This table gives the densities of states near the Fermi level of 7 crystals that contain sulfur. The values are results of calculations with HSE06 in the unnamed plane-wave code. Before these calculations, all structures were relaxed with rVV10. Unlike the other columns, the mean atomic mass requires no calculation. The formula determines it.

| crystal | structure | DOS within 0.2 eV of the Fermi level (states/eV per atom) | mean atomic mass (u) |
|---|---|---|---|
| Ga2CoS4 | P-3m1 | 0.128 | 46.7 |
| WSnSe2S2 | P-3m1 | 0.210 | 87.4 |
| NbPt2S6 | C2/m | 0.291 | 75.0 |
| TaSnSe2S2 | P-3m1 | 0.316 | 87.0 |
| NbSnSe2S2 | P-3m1 | 0.325 | 72.3 |
| Ga2CuS4 | P-3m1 | 0.335 | 47.3 |
| TaPt2S6 | C2/m | 0.405 | 84.8 |

Here the density of states near the Fermi level does not follow the mean atomic mass in any clear way.